## Films that contain oxygen: minimum direct gap, ionisation energy, mean nearest-neighbour distance and electron affinity

For 12 films that contain oxygen, minimum direct gap, ionisation energy, mean nearest-neighbour distance and electron affinity were calculated with PBEsol using Quantum ESPRESSO. The results are given below.

| crystal | crystal structure | film | minimum direct gap (eV) | ionisation energy (eV) | mean nearest-neighbour distance (Å) | electron affinity (eV) |
|---|---|---|---|---|---|---|
| SrCaPdO3(001) | – | 13 Å, Ca at the surface | 0.46 | 3.66 | 2.14 | 3.203 |
| TiSiO4(001) | P2/c | 8.9 Å | 1.94 | 5.98 | 1.80 | 4.279 |
| Al4GeO8(001) | C2/m | 22.7 Å | 2.12 | 6.66 | 1.79 | 4.545 |
| Na3LiO2(111) | – | 13 Å, Li at the surface | 2.15 | 4.28 | 2.37 | 2.139 |
| SrCa3O4(010) | C2/m | 3.4 Å | 2.29 | 3.68 | 2.16 | 1.392 |
| TaNbO5(010) | Cm | 3.8 Å | 2.88 | 6.76 | 1.85 | 3.987 |
| Sc2BiBrO4(101) | P4/mmm | 3.6 Å | 3.04 | 5.84 | 2.09 | 3.443 |
| ZrO2(001) | I4_1/amd | 13.3 Å | 3.26 | 5.97 | 2.07 | 2.858 |
| NbGaO4(100) | C2/m | 17.9 Å | 3.47 | 7.72 | 1.89 | 4.371 |
| Al2O3(0001) | P3_121 | 5.5 Å | 3.62 | 6.89 | 1.70 | 3.392 |
| ZrTiO4(010) | P2/c | 5.1 Å | 3.74 | 8.06 | 1.88 | 4.319 |
| NaBrO3(001) | P2_13 | 13.3 Å | 4.34 | 6.83 | 1.82 | 2.501 |

Where the minimum direct gap is larger, the ionisation energy is usually higher too. The tendency does not hold for SrCa3O4(010) compared with TiSiO4(001). With minimum direct gap values of 2.29 eV and 1.94 eV, their ionisation energies are 3.68 eV and 5.98 eV, so the ionisation energy of SrCa3O4(010) is lower. With almost equal minimum direct gap values, 2.12 eV for Al4GeO8(001) and 2.15 eV for Na3LiO2(111), the two differ clearly in ionisation energy: 6.66 eV against 4.28 eV. Of all entries, NaBrO3(001) shows the largest minimum direct gap (4.34 eV) and SrCaPdO3(001) the smallest (0.46 eV).